The values below are elastic constant C33, density and shear modulus of 10 crystals that contain carbon, computed with MACE-MPA-0 as implemented in MACE 0.3.16.

```
crystal           C33 (GPa)  density (g/cm³)  shear modulus (GPa)
Si6Ge3SnC4 (R3m)       95.4            4.449                 17.6
Ga2CS (R3m)           138.8            4.783                 41.4
NbSi3C4 (P-4m2)       293.9            4.104                 72.3
In2CS (R3m)            27.4            5.338                 15.4
Al2CS (R3m)           165.1            2.605                 56.0
TaW2CN2 (P3m1)        547.4           15.642                115.1
HfV5CN5 (P3m1)        497.9            7.423                114.5
NbWC (P3m1)           402.6           12.163                 65.8
Nb2Si3C5 (R3m)        385.7            4.593                 37.6
HfMoC (P3m1)          375.7           11.603                 54.8
```

Most crystals with a higher elastic constant C33 also show a higher shear modulus, although the pattern is not strict. Against this tendency, Nb2Si3C5 combines a higher elastic constant C33 than Al2CS (385.7 GPa against 165.1 GPa) with a shear modulus that is lower (37.6 GPa against 56.0 GPa). Of all entries, TaW2CN2 has the highest elastic constant C33, 547.4 GPa, and In2CS the lowest, 27.4 GPa. The series Al2CS 165.1 GPa, Ga2CS 138.8 GPa, In2CS 27.4 GPa changes only one element, down its group, and the elastic constant C33 decreases each time.